Calculations with LAK in VASP 6.6.1 give the minimum direct gaps of 12 crystals that contain gallium, collected in the table below. The structures themselves come from an earlier relaxation with PBEsol. The mean atomic mass is not a result of the calculations. It follows directly from the chemical formula.

| crystal | mean atomic mass (u) | minimum direct gap (eV) |
|---|---|---|
| GaInSbP (Pm) | 84 | 0.4 |
| GaIn3As3P (R3m) | 84 | 0.4 |
| Ga3In4AsP6 (R3m) | 66 | 1.1 |
| GaIn2N3 (P3m1) | 57 | 0.6 |
| Ga3AsPN (Cm) | 55 | 0.5 |
| Ga2CdS4 (I-4) | 54 | 3.2 |
| AlGa2InS6 (Cm) | 47 | 2.1 |
| AlGaIn2O6 (P-6m2) | 42 | 3.1 |
| GaN (wurtzite) | 42 | 2.8 |
| Sc2GaN3 (P-3m1) | 34 | 2.6 |
| ScGaO3 (R3) | 33 | 4.9 |
| VGaO4 (Cmmm) | 31 | 0.8 |

Take Ga3AsPN and Ga2CdS4. Their mean atomic masses almost coincide at 55 u and 54 u, but their minimum direct gaps, 0.5 eV and 3.2 eV, are clearly apart. By and large, the higher the mean atomic mass, the smaller the minimum direct gap. Not every pair fits. With a mean atomic mass of 54 u, Ga2CdS4 is ahead of VGaO4 at 31 u, but its minimum direct gap of 3.2 eV is larger than the 0.8 eV of VGaO4. The 4 crystals that contain phosphorus have a mean minimum direct gap of 0.6 eV, the others one of 2.5 eV.